The table lists the lattice parameter a and estimated Vickers hardness of 9 crystals with the zinc-blende structure, calculated with WC in SIESTA.

\begin{tabular}{lrr}
\hline
crystal & a (Å) & estimated Vickers hardness (GPa) \\
\hline
BAs & 4.81 & 17.85 \\
GaAs & 5.71 & 6.31 \\
AlAs & 5.71 & 5.95 \\
InP & 5.92 & 4.78 \\
InSb & 6.55 & 3.10 \\
GeSn & 6.16 & 4.58 \\
GaP & 5.47 & 8.10 \\
AlP & 5.50 & 6.87 \\
InN & 5.03 & 7.20 \\
\hline
\end{tabular}

Of all the crystals listed, BAs has the highest estimated Vickers hardness (17.85 GPa) and InSb the lowest (3.10 GPa). On the whole, the estimated Vickers hardness is lower where the lattice parameter a is larger. GaP goes against this tendency. Its lattice parameter a is larger than that of InN (5.47 Å against 5.03 Å), yet its estimated Vickers hardness, 8.10 GPa, is higher than the 7.20 GPa of InN. The series AlP 6.87 GPa, GaP 8.10 GPa, InP 4.78 GPa replaces one element by the next in its group, yet the estimated Vickers hardness rises at some steps and falls at others.